Defect formation energy, outward shift of the neighbours and maximum shift of a host atom computed for point defects in crystals that contain nitrogen

We calculated the defect formation energy, outward shift of the neighbours and maximum shift of a host atom of 9 point defects in crystals that contain nitrogen with PBE, using the unnamed code, and the results are collected in the following table.

| crystal | crystal structure | defect | defect formation energy (eV) | mean outward shift of neighbours (Å) | max. shift of a host atom (Å) |
|---|---|---|---|---|---|
| TaW2MoN4 | P3m1 | W-on-Mo antisite, cell of 32 atoms | 0.2 | 0.0 | 0.018 |
| Hf3ZnN | Cmcm | Hf vacancy (14-fold site), cell of 29 atoms | 3.2 | 0.0 | 0.148 |
| WN | WC type | W vacancy, cell of 35 atoms | -3.1 | 0.0 | 0.160 |
| ScInN2 | P4/mmm | N vacancy (next to 2 In and 4 Sc), cell of 31 atoms | 2.2 | 0.0 | 0.186 |
| Ta2NbCN2 | Pm | Ta vacancy (3-fold site), cell of 35 atoms | 5.1 | 0.1 | 0.194 |
| Ge5SnN8 | Pm | Sn-on-Ge antisite (site 2 of 5), cell of 28 atoms | 1.4 | 0.1 | 0.243 |
| Si2GeN4 | Imma | Si vacancy (4-fold site), cell of 55 atoms | 10.0 | 0.2 | 0.259 |
| ScGaN2 | P-4m2 | Ga vacancy, cell of 31 atoms | 6.7 | 0.4 | 0.395 |
| Al3AsN2 | Imm2 | As-on-N antisite, cell of 30 atoms | 3.0 | 0.4 | 0.449 |

The maximum shift of a host atom ranges from 0.018 Å for the W-on-Mo antisite in TaW2MoN4 to 0.449 Å for the As-on-N antisite in Al3AsN2. For most of the crystals, a larger outward shift of the neighbours goes together with a larger maximum shift of a host atom.

The defects considered are in the neutral charge state. Their energies are given for atoms exchanged with the pure elements.